Calculation of density and volume per atom for crystals that contain gallium

In the table, calculated values of the density and volume per atom are given for 8 crystals that contain gallium. The calculations were performed with UPET at the PET-OMat-S level. Unlike the other quantities, the mean atomic mass follows from the composition alone and was not obtained from the calculations.

| crystal | structure | mean atomic mass (u) | density (g/cm³) | volume per atom (Å³) |
|---|---|---|---|---|
| Al3GaFeNi3 | P4mm | 48 | 6.61 | 12.02 |
| Ga3InN4 | Pc | 48 | 6.19 | 12.75 |
| Al3Ga2InTe6 | Cm | 92 | 5.69 | 26.76 |
| AlGa5N6 | R3 | 38 | 5.50 | 11.56 |
| GaIn4As4P | Cm | 86 | 5.12 | 27.87 |
| Ga3In2As4P | R3m | 77 | 5.00 | 25.55 |
| Al3Ga3SbN5 | P3m1 | 40 | 4.88 | 13.66 |
| GaAl3N4 | Pm | 26 | 3.93 | 10.91 |

Among the crystals listed, the volume per atom is largest for GaIn4As4P, at 27.87 Å³, and smallest for GaAl3N4, at 10.91 Å³. Where the volume per atom is larger, the mean atomic mass is mostly higher too.

Not every pair fits. For Al3Ga3SbN5 the volume per atom is 13.66 Å³ and the mean atomic mass is 40 u. For Al3GaFeNi3 they are 12.02 Å³ and 48 u. The mean atomic mass of Al3Ga3SbN5 is lower, although its volume per atom is larger. A mean volume per atom of 23.23 Å³ is obtained for the 4 crystals that contain indium, compared with 12.04 Å³ for the rest.